For 13 crystals of four elements, the formation energy, net spin moment per atom and band gap on the k-point mesh were calculated with PBE+U using VASP and are given below. Zero stands for any gap under 0.1 eV.

| crystal | structure | formation energy (eV/atom) | net moment per atom (μB) | gap on the k-point mesh (eV) |
|---|---|---|---|---|
| LaY3Mn4O12 | P-42m | -2.916 | 0.8 | 0.0 |
| La3Cr5SiO14 | P3 | -2.854 | 0.7 | 1.3 |
| Mg3NiP2O9 | C2/m | -2.768 | 0.1 | 3.8 |
| TaNbMn2O7 | Cmc2_1 | -2.704 | 0.0 | 2.5 |
| Sr4V2Mn2O9 | Fmmm | -2.609 | 0.4 | 0.0 |
| Li4VMnO6 | C2/c | -2.338 | 0.3 | 1.4 |
| Sr2MnIn3O8 | P2_1 | -2.255 | 0.3 | 1.1 |
| Mn3As4O6F6 | I-43m | -2.221 | 0.3 | 1.5 |
| MgCrBi2O6 | R3 | -2.053 | 0.2 | 0.0 |
| MnNi3B2O8 | Pmc2_1 | -1.954 | 0.6 | 0.2 |
| Co3BSbO7 | Cm | -1.723 | 0.0 | 1.4 |
| Li8Co2Cu3O10 | Cm | -1.660 | 0.0 | 0.6 |
| Gd3Ir6Si2Ge | P6_3/mmc | -0.846 | 1.8 | 0.0 |

No consistent connection is found here between band gap on the k-point mesh and formation energy. With -0.846 eV/atom, the formation energy of Gd3Ir6Si2Ge is the highest in the table. That of LaY3Mn4O12, -2.916 eV/atom, is the lowest.